Crystals that contain zinc, volume per atom and formation energy

I calculated the volume per atom and formation energy of 11 crystals that contain zinc with SevenNet-0, using SevenNet, and collected the results in the table below.

```
crystal,structure,volume per atom (Å³),formation energy (eV/atom)
ZnAg2SnS4,I-4,23.72,-0.394
MgZnSn4O10,Amm2,13.59,-1.747
Zn4Te2SeS,Pm,25.65,-0.578
Zn2AlGa3O8,R-3m,10.54,-2.015
Zn2Hg2SeS3,P3m1,24.31,-0.435
Zn2SiO4,Pbam,9.52,-1.877
MgZnO2,R-3m,9.93,-2.036
Mg5Zn2O7,I4/mmm,9.81,-2.337
MnZnAl9W,P-6m2,15.82,-0.127
Mg2ZnO3,Immm,9.80,-2.273
MgZn4O5,R3m,12.39,-1.703
```

The volume per atom is largest for Zn4Te2SeS, at 25.65 Å³, and smallest for Zn2SiO4, at 9.52 Å³. Most crystals with a higher formation energy also come out with a larger volume per atom.

Against this tendency, the volume per atom of MnZnAl9W (15.82 Å³) is smaller than that of Zn4Te2SeS (25.65 Å³), although MnZnAl9W has a higher formation energy (−0.127 eV/atom against −0.578 eV/atom). The 3 crystals that contain sulfur have a mean volume per atom of 24.56 Å³, the others one of 11.43 Å³.